## Mean nearest-neighbour distance and surface energy of films with (110) faces that contain tungsten

Values: mean nearest-neighbour distance and surface energy of 9 films with (110) faces that contain tungsten, obtained from PBEsol calculations run in VASP.

| crystal | crystal structure | film | mean nearest-neighbour distance (Å) | surface energy (J/m²) |
|---|---|---|---|---|
| MgWO4(110) | I4_1/amd | 7.1 Å | 1.832 | 0.65 |
| VWSi4(110) | C2/m | 11.7 Å | 2.519 | 2.54 |
| CuPt2W(110) | P4/mmm | 7.8 Å | 2.645 | 2.73 |
| W2MoSi6(110) | Fmmm | 7.8 Å | 2.463 | 2.80 |
| WMo3(110) | P4/mmm | 4.4 Å | 2.546 | 3.10 |
| TaWMo2(110) | Heusler | 4.5 Å | 2.584 | 3.12 |
| FeW3(110) | Fm-3m | 8.7 Å | 2.591 | 3.23 |
| NiW(110) | P4/mmm | 5.6 Å | 2.549 | 3.24 |
| W(110) | bcc | 8.9 Å | 2.675 | 3.55 |

Crystals with a higher surface energy mostly have a larger mean nearest-neighbour distance as well. NiW(110) goes against this: its surface energy is higher than that of CuPt2W(110) (3.24 J/m² against 2.73 J/m²), yet its mean nearest-neighbour distance is smaller (2.549 Å against 2.645 Å). The highest surface energy belongs to W(110) (3.55 J/m²), the lowest to MgWO4(110) (0.65 J/m²).